## Computed mean nearest-neighbour distance, maximum zone-centre phonon frequency without LO shift and minimum optical phonon frequency, crystals that contain tantalum

For each of 15 crystals that contain tantalum, the file records the mean nearest-neighbour distance, maximum zone-centre phonon frequency without LO shift and minimum optical phonon frequency as calculated with PBEsol using Quantum ESPRESSO.

```
crystal        structure  mean nearest-neighbour distance (Å)  max. phonon at Γ, no LO shift (cm⁻¹)  min. optical phonon at Γ (cm⁻¹)
LiTaO3               R3c                               1.9442                                908.29                           140.96
Li2TaNbO6            R-3                               1.9816                                891.49                           -77.02
BaTaSbO6           F-43m                               2.0755                                872.63                           130.13
TaInO4              P2/c                               1.9655                                807.22                           106.49
ScHf2TaO8            I-4                               2.0054                                794.76                            75.97
BaTaNO2             P4mm                               2.1272                                676.93                           127.14
ZrTaC2            P4/mmm                               2.2675                                640.89                           196.48
TaN              WC type                               2.2157                                557.51                           533.84
TaC              WC type                               2.2556                                526.33                           506.89
TaAl3               Cmmm                               2.7287                                352.58                            60.96
TaAl              P4/mmm                               2.8009                                304.62                           218.50
TaCd2SbAs4          Pmm2                               2.5453                                266.98                            26.45
TaRuAs      half-Heusler                               2.5581                                246.69                           180.65
TaIrGe      half-Heusler                               2.5803                                209.58                           181.28
Ta3Ni         Cu3Au type                               2.8266                                196.42                           109.77
```

The largest mean nearest-neighbour distance in the table belongs to Ta3Ni (2.8266 Å), and the smallest to LiTaO3 (1.9442 Å). In most cases, the entries with a higher maximum zone-centre phonon frequency without LO shift are those with a smaller mean nearest-neighbour distance.

The trend does not hold for TaAl3 and TaCd2SbAs4. Although TaAl3 has the higher maximum zone-centre phonon frequency without LO shift of the two (352.58 cm⁻¹ versus 266.98 cm⁻¹), its mean nearest-neighbour distance of 2.7287 Å is larger than that of TaCd2SbAs4 (2.5453 Å). TaAl is a further exception: its maximum zone-centre phonon frequency without LO shift of 304.62 cm⁻¹ is higher than the 246.69 cm⁻¹ of TaRuAs, yet its mean nearest-neighbour distance of 2.8009 Å is larger than that of TaRuAs (2.5581 Å). Please read any negative phonon frequency in the table as an imaginary one. It shows that the structure is not stable in this form.